## Crystals of space group P3m1: formation energy and density

Here we list 10 crystals of space group P3m1 together with their formation energy and density. The values are results of SevenNet-0 calculations that we run in SevenNet. Unlike the other values, the mean atomic mass follows directly from the formula.

\begin{tabular}{lrrr}
\hline
crystal & formation energy (eV/atom) & mean atomic mass (u) & density (g/cm³) \\
\hline
HfSiSn2O8 & -2.164 & 48 & 3.023 \\
Al2In4Sb5N & 0.098 & 95 & 5.116 \\
AlGaInAs3 & -0.344 & 73 & 4.722 \\
Al6NiCuPt2 & -0.730 & 67 & 7.268 \\
La3LuO6 & -3.474 & 69 & 7.303 \\
GaInAsP & -0.292 & 73 & 4.836 \\
Zn5CdO6 & -1.374 & 45 & 5.651 \\
ScGaInN3 & -0.549 & 45 & 6.508 \\
In2NiCu2Au & -0.041 & 102 & 10.764 \\
ZnSiSb2 & 0.060 & 84 & 4.902 \\
\hline
\end{tabular}

For density, the values run between 3.023 g/cm³ for HfSiSn2O8 and 10.764 g/cm³ for In2NiCu2Au. Across the table, formation energy and density vary without a clear pattern between them.